For 16 crystals that contain silicon, the net spin moment per atom, formation energy and volume per atom given here were calculated with PBE, using VASP. The mean atomic mass follows from the formula, so it is not a calculated result.

```
crystal             net moment per atom (μB)  mean atomic mass (u)  formation energy (eV/atom)  volume per atom (Å³)
Mn5Fe5Si2C2 (Cmcm)                       1.0                  45.3                      -0.161                  10.3
FeNiSi2O6 (R-3)                          0.6                  26.7                      -1.644                  10.9
Li2Ni3Si (P4_332)                        0.0                  36.3                      -0.337                  12.4
Zn3Ni2Si (Fd-3m)                         0.0                  56.9                      -0.327                  12.9
BaNi9Si4 (I4/mcm)                        0.0                  55.6                      -0.456                  12.9
Zr2Ni3Si4 (Cmce)                         0.0                  52.3                      -0.802                  13.8
Li8Fe3Pt3Si2 (R32)                       0.4                  54.0                      -0.294                  13.9
V3RhSi2Ge (Pnma)                         0.0                  54.9                      -0.381                  14.0
VIrSi (P-62m)                            0.4                  90.4                      -0.618                  14.1
CaCo3Si6 (Cmcm)                          0.0                  38.5                      -0.433                  14.6
ErNiCuSi2 (I-4m2)                        0.5                  69.1                      -0.678                  15.4
LuMnSi3 (P6_3/mmc)                       0.2                  62.8                      -0.444                  15.5
ZrCrSi (Pnma)                            0.0                  57.1                      -0.604                  15.6
Ba5Co17Si8 (Amm2)                        0.4                  63.8                      -0.176                  15.8
Ni4SiGe8 (I4_1/a)                        0.0                  64.9                       0.020                  16.6
NdFeSi (P4/nmm)                          1.1                  76.1                      -0.581                  18.9
```

Of all entries, Mn5Fe5Si2C2 has the smallest volume per atom at 10.3 Å³, and NdFeSi the largest at 18.9 Å³. In general, the mean atomic mass tends to be higher where the volume per atom is larger, though not in every case. Not every pair follows the pattern. For CaCo3Si6 and Zn3Ni2Si, the volumes per atom are 14.6 Å³ and 12.9 Å³, so CaCo3Si6 has the larger volume per atom, yet the mean atomic masses are 38.5 u and 56.9 u, and the mean atomic mass of CaCo3Si6 is the lower one. Although their volumes per atom are close (14.0 Å³ for V3RhSi2Ge, 14.1 Å³ for VIrSi), the mean atomic masses of V3RhSi2Ge and VIrSi differ clearly: 54.9 u against 90.4 u.